## Debye temperature and Young's modulus for a set of crystals of space group Pm

Each of the 13 crystals of space group Pm below was calculated with SevenNet-0 in SevenNet, and the table gives the resulting Debye temperature and Young's modulus.

\begin{tabular}{lrr}
\hline
crystal & elastic Debye temperature (K) & Young's modulus (GPa) \\
\hline
Li8H6BrClO6 & 360 & 26.81 \\
In6Sb2AsP3 & 188 & 41.49 \\
PdPt7Si7Ge & 180 & 58.56 \\
Ga6Sb2AsP3 & 250 & 59.20 \\
Al6Sb2AsP3 & 334 & 73.22 \\
TiPtSiGe & 253 & 88.36 \\
Ni8Si7Ge & 356 & 103.15 \\
Ti2TaPd3Si2Ge & 287 & 109.02 \\
La3In4BiO12 & 346 & 125.17 \\
B6Sb2AsP3 & 449 & 130.47 \\
GdY3Al4O12 & 625 & 248.48 \\
ZrSiGeSnO8 & 632 & 257.17 \\
Al5B3N8 & 913 & 276.14 \\
\hline
\end{tabular}

Crystals with a higher Debye temperature mostly have a higher Young's modulus as well, though not in every case. One case against the tendency: Li8H6BrClO6 has a Debye temperature of 360 K and TiPtSiGe one of 253 K, but the Young's modulus of Li8H6BrClO6 (26.81 GPa) is lower than that of TiPtSiGe (88.36 GPa). Of the crystals in the table, Al5B3N8 has the highest Debye temperature, 913 K, and PdPt7Si7Ge the lowest, 180 K.